### Table of effective hole mass and band gap for crystals that contain scandium

The table lists the effective hole mass and band gap of 6 crystals that contain scandium. All values were calculated with LDA in FLEUR. All structures had first been relaxed with PBEsol.

| crystal | structure | hole mass (mₑ) | band gap (eV) |
|---|---|---|---|
| Sc4InN5 | R-3m | 0.39 | 0.36 |
| ScAgSe2 | P-3m1 | 0.23 | 0.36 |
| ScAlN2 | P4/mmm | 0.26 | 0.56 |
| Sc3Al2InN6 | Cm | 0.36 | 0.62 |
| MgSc4ZnO8 | F-43m | 1.07 | 3.50 |
| La2ScInO6 | P2_1/c | 1.15 | 4.13 |

- The mean band gap is 0.51 eV for the 3 crystals that contain nitrogen. It is 2.66 eV for the remaining crystals.
- Most crystals with a larger band gap also have a larger effective hole mass. The rule is not strict.
- Compare ScAlN2 with Sc4InN5. The band gap is larger for ScAlN2 (0.56 eV) than for Sc4InN5 (0.36 eV). Still, the effective hole mass of ScAlN2 is smaller, at 0.26 mₑ against 0.39 mₑ.